# Crystals that contain iron: shear modulus, mean nearest-neighbour distance and elastic constant C13

For 9 crystals that contain iron, the table gives the shear modulus, mean nearest-neighbour distance and elastic constant C13 as calculated with EAM using LAMMPS.

| crystal | structure | shear modulus (GPa) | mean nearest-neighbour distance (Å) | C13 (GPa) |
|---|---|---|---|---|
| Fe2Co3Ni3 | R-3m | 36.92 | 2.444 | 75.4 |
| FeNiAu2 | P4/mmm | 40.12 | 2.687 | 135.7 |
| FeNi4Au2 | R-3m | 40.57 | 2.564 | 89.9 |
| Fe7CoNi5Pt | P4mm | 46.42 | 2.513 | 135.0 |
| Fe2CoNi2 | I4mm | 53.80 | 2.501 | 138.8 |
| Fe2Co2Ni | I4mm | 53.84 | 2.449 | 156.1 |
| Fe2Co3Pd3 | P-4m2 | 54.04 | 2.593 | 157.9 |
| Fe5Co4Ni3Pt2 | P4mm | 64.17 | 2.444 | 172.1 |
| Fe6CoPt | P4/mmm | 85.37 | 2.455 | 178.1 |

In most cases, a crystal with a higher elastic constant C13 also has a higher shear modulus. FeNiAu2 has a higher elastic constant C13 than FeNi4Au2 (135.7 GPa against 89.9 GPa). Its shear modulus, at 40.12 GPa, is nevertheless lower than the 40.57 GPa of FeNi4Au2.